Results for crystals of space group P3 that contain nitrogen: lattice parameter c and density

Calculations with PBEsol in Quantum ESPRESSO gave the lattice parameter c and density of 13 crystals of space group P3 that contain nitrogen, which are listed in the table.

```
crystal      c (Å)  density (g/cm³)
Ta2RuN3      5.789           12.643
Ta2NbN3      5.780           12.266
Ta2WN3       5.767           14.740
Ta2MoN3      5.755           12.564
Ta3W2MoN6    5.751           13.729
Ta3WMo2N6    5.741           12.651
Ta4NbVN6     5.699           12.118
Ta2Nb3VN6    5.698            9.871
TaNbVN3      5.665            9.591
Ta2VN3       5.658           11.911
Al5GaAsPN4   5.497            3.700
Sc2AlGa3PN5  5.325            4.464
AlGa4InN6    5.233            5.911
```

Across the table, the lattice parameter c ranged from 5.233 Å for AlGa4InN6 to 5.789 Å for Ta2RuN3. A larger lattice parameter c tended to go with a higher density.

Against this, Ta2NbN3 had a larger lattice parameter c than Ta3W2MoN6 (5.780 Å and 5.751 Å), while its density was lower (12.266 g/cm³ and 13.729 g/cm³). The comparison of Ta2RuN3 with Ta2WN3 also went against the tendency: with the larger lattice parameter c of the two (5.789 Å against 5.767 Å), Ta2RuN3 still had the lower density (12.643 g/cm³ against 14.740 g/cm³). The mean lattice parameter c was 5.730 Å for the 10 crystals that contain tantalum and 5.352 Å for all other entries.